Computed shear modulus, formation energy and transverse speed of sound across crystals of space group Cc

Calculated values of shear modulus, formation energy and transverse speed of sound are given for 14 crystals of space group Cc. The calculations used SevenNet-0 in SevenNet.

| crystal | shear modulus (GPa) | formation energy (eV/atom) | transverse speed of sound (km/s) |
|---|---|---|---|
| TiSiN2O | 40.23 | −1.767 | 3.826 |
| Zr2SiN4 | 68.57 | −1.268 | 3.651 |
| WMoN2 | 140.38 | −0.378 | 3.375 |
| SiGeSnO6 | 47.43 | −2.005 | 3.272 |
| AlInO3 | 37.65 | −2.233 | 3.043 |
| Hf2SiN4 | 78.48 | −1.397 | 2.976 |
| Na4GeO3 | 18.55 | −1.479 | 2.562 |
| GaIn2P3 | 28.31 | −0.271 | 2.520 |
| Hf3Ge3N8 | 43.74 | −0.790 | 2.501 |
| Li2GeS3 | 12.12 | −0.900 | 2.244 |
| GaCdCuS3 | 21.66 | −0.579 | 2.208 |
| Al2TeSeS | 13.51 | −0.856 | 1.982 |
| SrCaInPd2 | 13.66 | −0.689 | 1.502 |
| Li2SnTe3 | 6.45 | −0.593 | 1.216 |

The shear modulus and the transverse speed of sound broadly move together: crystals with a higher shear modulus generally have a higher transverse speed of sound. Compare Hf2SiN4 with TiSiN2O: the shear modulus is 78.48 GPa against 40.23 GPa, so higher for Hf2SiN4, while the transverse speed of sound of Hf2SiN4 is lower, 2.976 km/s against 3.826 km/s.